Listed below are 10 crystals that contain copper together with their shear modulus and formation energy, as calculated with PBEsol using GPAW 26.7.0.

\begin{tabular}{lrrr}
\hline
crystal & structure & shear modulus (GPa) & formation energy (eV/atom) \\
\hline
TiCu & P4/mmm & 29.1 & -0.06 \\
Al3CuAg & P3m1 & 29.1 & -0.07 \\
CuPt & P4/mmm & 69.4 & -0.11 \\
AlNiCu & Pmmm & 54.2 & -0.13 \\
YSc3Cu4 & Im-3m & 40.9 & -0.25 \\
CuI & zinc blende & 15.8 & -0.28 \\
Cu4BrCl3 & P-43m & 10.8 & -0.40 \\
InCuSeS & Pmm2 & 23.9 & -0.46 \\
CsCuICl & P4/mmm & 5.8 & -0.52 \\
Li2VCuS4 & P-42m & 8.6 & -0.94 \\
\hline
\end{tabular}

For most pairs of crystals, the one with the higher shear modulus also has the higher formation energy. The comparison of AlNiCu with TiCu departs from the trend: the shear modulus is 54.2 GPa for AlNiCu and 29.1 GPa for TiCu, but the formation energy is −0.13 eV/atom and −0.06 eV/atom, so AlNiCu has the lower value. With 69.4 GPa, the shear modulus of CuPt is the highest in the table. That of CsCuICl, 5.8 GPa, is the lowest.